**Calculated band gaps for crystals that contain magnesium**

VASP calculations at the optB86b-vdW level provide the band gaps listed here for 9 crystals that contain magnesium. Structures used here come from an earlier relaxation with HSE06. Unlike the other columns, the mean atomic mass comes directly from the formula.

```
crystal	structure	mean atomic mass (u)	band gap (eV)
MgTe	R3m	76	2.435
Mg2CdSeS2	Cmc2_1	51	2.314
Mg6Se5S	C2/m	48	1.943
Mg2Cd3S5	I-4m2	55	1.768
MgZnSe2	R3m	62	1.558
Mg2Cd3Te5	I-4m2	102	1.201
Mg2Cd3Se5	I-4m2	78	1.182
MgCd2Te3	Pm	105	1.085
MgInAgSe3	Cm	81	0.207
```

Band gap ranges from 0.207 eV for MgInAgSe3 to 2.435 eV for MgTe. In most cases, the crystals whose mean atomic mass is higher have a smaller band gap. Compared with Mg6Se5S, MgTe has the higher mean atomic mass (76 u against 48 u), yet its band gap, at 2.435 eV against 1.943 eV, is larger. The series Mg2Cd3S5 1.768 eV, Mg2Cd3Se5 1.182 eV, Mg2Cd3Te5 1.201 eV changes one element down a group, yet the band gap does not move steadily either way.